# Crystals of space group P4mm: maximum zone-centre phonon frequency without LO shift and mean nearest-neighbour distance

For 9 crystals of space group P4mm, the table gives the maximum zone-centre phonon frequency without LO shift and mean nearest-neighbour distance. These are calculated values, obtained with SevenNet-0 in SevenNet 0.13.0. The mean atomic mass column is read off the formula of each crystal and was not calculated.

| crystal | max. phonon at Γ, no LO shift (cm⁻¹) | mean atomic mass (u) | mean nearest-neighbour distance (Å) |
|---|---|---|---|
| CaZrIn3Sn3 | 149.98 | 103.99 | 3.1544 |
| TiNbCu2 | 238.16 | 66.97 | 2.6065 |
| BaZrS2F2 | 396.66 | 55.11 | 2.5519 |
| Al5CoNi3Cu | 326.15 | 43.35 | 2.4934 |
| MnAl4CoNi4 | 325.54 | 45.66 | 2.4762 |
| ZrNbPb2O6 | 570.77 | 69.45 | 2.1296 |
| CaZrO3 | 589.63 | 35.86 | 2.1031 |
| SrTi2PbO6 | 770.16 | 48.65 | 2.0603 |
| MgTiO3 | 827.86 | 24.03 | 1.8918 |

Of all the crystals in the table, CaZrIn3Sn3 has the largest mean nearest-neighbour distance, 3.1544 Å, and MgTiO3 the smallest, 1.8918 Å. If we compare two crystals, the one with the higher maximum zone-centre phonon frequency without LO shift will in most cases have the smaller mean nearest-neighbour distance. One exception: BaZrS2F2 has a higher maximum zone-centre phonon frequency without LO shift than MnAl4CoNi4 (396.66 cm⁻¹ against 325.54 cm⁻¹), while its mean nearest-neighbour distance is larger (2.5519 Å against 2.4762 Å).